We ran PBEsol calculations in GPAW 26.7.0 for 7 crystals that contain niobium. The table shows the resulting mean nearest-neighbour distance and extinction coefficient at 193 nm.

```
crystal    structure  mean nearest-neighbour distance (Å)  extinction coefficient at 193 nm
CaNbO3          R-3c                               2.0833                             1.106
SrNbO3          R-3c                               2.1411                             1.050
NbSnPb2O6     P4/mmm                               2.1790                             1.753
Nb3Si          Pm-3n                               2.6026                             2.471
Ti3NbAl12      Im-3m                               2.7856                             3.208
Ta3NbAl12      Im-3m                               2.8064                             2.890
Hf3NbAl12      Im-3m                               2.8474                             2.689
```

The extinction coefficient at 193 nm is highest for Ti3NbAl12, with 3.208, and lowest for SrNbO3, with 1.050. Crystals with a higher extinction coefficient at 193 nm mostly have a larger mean nearest-neighbour distance as well. Ti3NbAl12 and Hf3NbAl12 break the trend. With 3.208, the extinction coefficient at 193 nm of Ti3NbAl12 is higher than the 2.689 of Hf3NbAl12. The mean nearest-neighbour distance of Ti3NbAl12 is smaller, though: 2.7856 Å against 2.8474 Å. Crystals that contain oxygen (3 of them) average 1.303 in extinction coefficient at 193 nm, the rest 2.815.